Computed values: defect formation energy, outward shift of the neighbours and maximum shift of a host atom of cadmium vacancies in crystals that contain sulfur

Below are the defect formation energy, outward shift of the neighbours and maximum shift of a host atom of 12 cadmium vacancies in crystals that contain sulfur. We calculated them with r2SCAN, using VASP 6.6.1.

| crystal | crystal structure | defect | defect formation energy (eV) | mean outward shift of neighbours (Å) | max. shift of a host atom (Å) |
|---|---|---|---|---|---|
| Cd5Te4S | R3m | Cd vacancy (site 4 of 5), cell of 29 atoms | 2.78 | −0.257 | 0.26 |
| Be3Cd3SeS5 | P3m1 | Cd vacancy (site 2 of 3), cell of 35 atoms | 3.59 | −0.187 | 0.26 |
| CdHgSeS | R3m | Cd vacancy, cell of 27 atoms | 3.63 | −0.227 | 0.24 |
| MgCdSeS | P3m1 | Cd vacancy, cell of 35 atoms | 3.87 | −0.189 | 0.27 |
| Zn2CdS3 | P3m1 | Cd vacancy, cell of 23 atoms | 3.95 | −0.163 | 0.21 |
| Zn2CdSeS2 | I-4m2 | Cd vacancy, cell of 29 atoms | 4.10 | −0.125 | 0.14 |
| ZnCd5Se3S3 | P3m1 | Cd vacancy (site 1 of 5), cell of 35 atoms | 4.15 | −0.108 | 0.28 |
| Cd4Hg2SeS5 | P3m1 | Cd vacancy (site 4 of 4), cell of 35 atoms | 4.21 | −0.087 | 0.21 |
| Cd2HgS3 | P3m1 | Cd vacancy (site 2 of 2), cell of 23 atoms | 4.23 | −0.080 | 0.19 |
| Cd3HgSeS3 | P3m1 | Cd vacancy (next to 4 S), cell of 31 atoms | 4.25 | −0.052 | 0.15 |
| Cd2SeS | P3m1 | Cd vacancy (next to 4 S), cell of 31 atoms | 4.34 | −0.011 | 0.10 |
| Cd6SeS5 | Cm | Cd vacancy (site 3 of 6), cell of 35 atoms | 4.39 | −0.094 | 0.21 |

The Cd vacancy in Cd6SeS5 has the highest defect formation energy in the table, at 4.39 eV. The Cd vacancy in Cd5Te4S has the lowest defect formation energy, at 2.78 eV. On the whole, a crystal with a larger outward shift of the neighbours also has a higher defect formation energy. This is a tendency, not a law. The Cd vacancy in Cd2HgS3 is an exception. Its outward shift of the neighbours is larger than that of the Cd vacancy in Cd6SeS5 (−0.080 Å against −0.094 Å). Yet its defect formation energy is lower: 4.23 eV against 4.39 eV. Take the averages. The 9 crystals that contain selenium come to 4.06 eV in defect formation energy, and the rest to 3.65 eV.

The defect energies are for neutral defects. Atoms added or removed come from, or go to, the pure elements.